Below are the surface energy, work function and band gap of 11 films that contain nitrogen, obtained from r2SCAN calculations in VASP 6.6.1.

| crystal | crystal structure | film | surface energy (J/m²) | work function (eV) | band gap (eV) |
|---|---|---|---|---|---|
| GaInN2(11-20) | R-3m | 9.4 Å | 1.6 | 4.79 | 0.000 |
| ScCu2N2Cl(11-20) | P-6m2 | 9.5 Å | 0.6 | 4.79 | 0.000 |
| TiMoN2(10-10) | P-3m1 | 9.8 Å | 2.0 | 4.20 | 0.000 |
| HfTi2CN2(10-10) | P-3m1 | 10.7 Å | 3.0 | 4.09 | 0.000 |
| TaMoCN(11-20) | P-6m2 | 4.4 Å | 2.9 | 4.02 | 0.000 |
| Ti2CN(11-20) | R-3m | 9.0 Å | 3.4 | 3.55 | 0.000 |
| ZrHf2TiN4(010) | C2/m | 4.7 Å | 3.0 | 3.33 | 0.000 |
| Ti2N(101) | rutile | 10.2 Å | 2.7 | 3.04 | 0.000 |
| Ti3CN2(001) | I4/mmm | 19.1 Å | 1.3 | 2.91 | 0.000 |
| Hf4N3(100) | I4/mmm | 11.2 Å | 1.7 | 2.79 | 0.000 |
| ZrHf4N5(010) | Immm | 6.8 Å | 1.6 | 2.10 | 0.000 |

No consistent trend links the surface energy to the work function here. At the top of the surface energy scale stands Ti2CN(11-20) with 3.4 J/m², at the bottom ScCu2N2Cl(11-20) with 0.6 J/m². Splitting the table into the 6 crystals that contain titanium and the rest gives a mean surface energy of 2.6 J/m² for the first group and 1.7 J/m² for the second.